### Lattice parameter a and density of crystals with the rock-salt structure

Listed here are 8 crystals with the rock-salt structure together with their lattice parameter a and density. The calculations used PBE as implemented in VASP.

| crystal | a (Å) | density (g/cm³) |
|---|---|---|
| RbSr | 8.6252 | 1.8 |
| NaI | 6.5312 | 3.6 |
| TlCl | 6.5281 | 5.7 |
| CaSc | 6.4811 | 2.1 |
| LaAu | 6.2525 | 9.1 |
| YBe | 5.6837 | 3.5 |
| CdH | 4.8473 | 6.6 |
| AuB | 4.7008 | 13.3 |

As a rule, the entries with a higher density are those with a smaller lattice parameter a. Compare NaI with CaSc. NaI has the higher density, 3.6 g/cm³ against 2.1 g/cm³, and still its lattice parameter a of 6.5312 Å is larger than the 6.4811 Å of CaSc. The largest lattice parameter a in the table belongs to RbSr, at 8.6252 Å, and the smallest to AuB, at 4.7008 Å.